This table holds calculated band gaps for 10 crystals that contain tellurium. The method is PW91, the program VASP 6.6.1. Before these calculations, all structures had been relaxed with PBEsol. The mean atomic mass needs no calculation beyond the formula.

| crystal | structure | band gap (eV) | mean atomic mass (u) |
|---|---|---|---|
| MnTe | NiAs type | 0.0 | 91.27 |
| PtTeSe | P-3m1 | 0.0 | 133.88 |
| AuBiTeSe | R3m | 0.0 | 153.13 |
| InTlTe5 | C2 | 0.2 | 136.74 |
| Ge4PbTe3Se2 | Cm | 0.3 | 103.85 |
| Pd2TeSeS2 | P2_1 | 0.7 | 80.59 |
| Mg2Cd3Te5 | Imm2 | 1.4 | 102.38 |
| CsGaTe2 | C2/c | 1.5 | 114.46 |
| Be2TeSe | P-4m2 | 1.8 | 56.15 |
| Be4TeSe3 | P-43m | 2.0 | 50.07 |

Similar mean atomic mass does not mean similar band gap: Ge4PbTe3Se2 and Mg2Cd3Te5 have 103.85 u and 102.38 u, but 0.3 eV and 1.4 eV. Mean atomic mass and band gap tend to move in opposite directions, a higher mean atomic mass mostly paired with a smaller band gap. CsGaTe2 and MnTe run against this: CsGaTe2 has the higher mean atomic mass (114.46 u against 91.27 u), yet its band gap is larger (1.5 eV against 0.0 eV).